Minimum optical phonon frequency and mean nearest-neighbour distance of crystals of space group P3m1

For 13 crystals of space group P3m1, minimum optical phonon frequency and mean nearest-neighbour distance were calculated with GFN1-xTB in tblite, and the table gives the results. Unlike the other columns, mean atomic mass is taken from the formula, not calculated.

```
crystal     min. optical phonon at Γ (cm⁻¹)  mean atomic mass (u)  mean nearest-neighbour distance (Å)
In3As2P                                  19                    88                               2.6023
Si4Ge3Sn5                                23                    77                               2.5247
SiGe4Sn3                                 20                    84                               2.5241
Al3In3AsP5                               28                    55                               2.4593
Al2Ga6As7P                               25                    64                               2.4555
TaW2MoS8                                 12                    75                               2.4324
Al3Ga3SbP5                               27                    47                               2.4182
Al6SbAs5                                -29                    55                               2.4171
Al4In2As5N                              -31                    61                               2.3097
Si5Ge3C4                               -483                    34                               2.0140
Ge5PbC6                                  52                    54                               2.0053
TiSi3C4                                 106                    23                               1.9219
Ti7SiC8                                 -41                    29                               1.9051
```

Of all entries, TiSi3C4 has the highest minimum optical phonon frequency (106 cm⁻¹) and Si5Ge3C4 the lowest (-483 cm⁻¹). Knowing the mean nearest-neighbour distance of a crystal here says little about its minimum optical phonon frequency.

Phonon frequencies below zero in the table are imaginary ones. Their presence means the structure does not hold in this form.